### Table of band gap and effective hole mass for crystals that contain tellurium

I calculated the band gap and effective hole mass of 15 crystals that contain tellurium with GLLB-SC, using GPAW 26.7.0, and the table lists the results. Before these calculations I relaxed the crystal structures with a different method, PBEsol. Unlike the other columns, the mean atomic mass comes from the formula and not from any calculation.

| crystal | structure | band gap (eV) | hole mass (mₑ) | mean atomic mass (u) |
|---|---|---|---|---|
| Mg3Te2Se | I-4m2 | 4.23 | 0.565 | 67.85 |
| Mg5HgTe2Se3S | Cm | 2.60 | 0.597 | 70.52 |
| Sr4TeS3 | Pm-3m | 4.23 | 0.509 | 71.78 |
| Ge5Te2Se2S | Cm | 0.53 | 0.085 | 80.84 |
| Al2Te3 | R3 | 1.75 | 0.475 | 87.35 |
| GeSnTeS | R3m | 0.37 | 0.088 | 87.75 |
| Cd4TeSeS2 | I-42m | 1.60 | 0.284 | 90.04 |
| MgCdTe2 | P3m1 | 2.41 | 0.380 | 97.98 |
| ZnCdSiTe4 | Aem2 | 2.38 | 0.337 | 102.33 |
| Zn3CdTe4 | P-43m | 1.80 | 0.214 | 102.37 |
| Zn5PbTe5Se | P3m1 | 0.76 | 0.317 | 104.26 |
| ZnCdTe2 | R3m | 1.43 | 0.209 | 108.25 |
| Ba2TeS | P4/mmm | 3.27 | 0.427 | 108.58 |
| BeCd2HgTe4 | Pmm2 | 1.29 | 0.217 | 118.10 |
| InTlTe2 | I4/mcm | 0.65 | 0.342 | 143.60 |

Of the crystals listed, Mg5HgTe2Se3S has the largest effective hole mass, 0.597 mₑ, and Ge5Te2Se2S the smallest, 0.085 mₑ. On the whole, the effective hole mass is larger where the band gap is larger. The effective hole mass of Zn3CdTe4 is smaller than that of InTlTe2 (0.214 mₑ against 0.342 mₑ), even though Zn3CdTe4 has the larger band gap (1.80 eV against 0.65 eV). Averaged over the 3 crystals that contain magnesium, the effective hole mass comes to 0.514 mₑ, against 0.292 mₑ for the rest.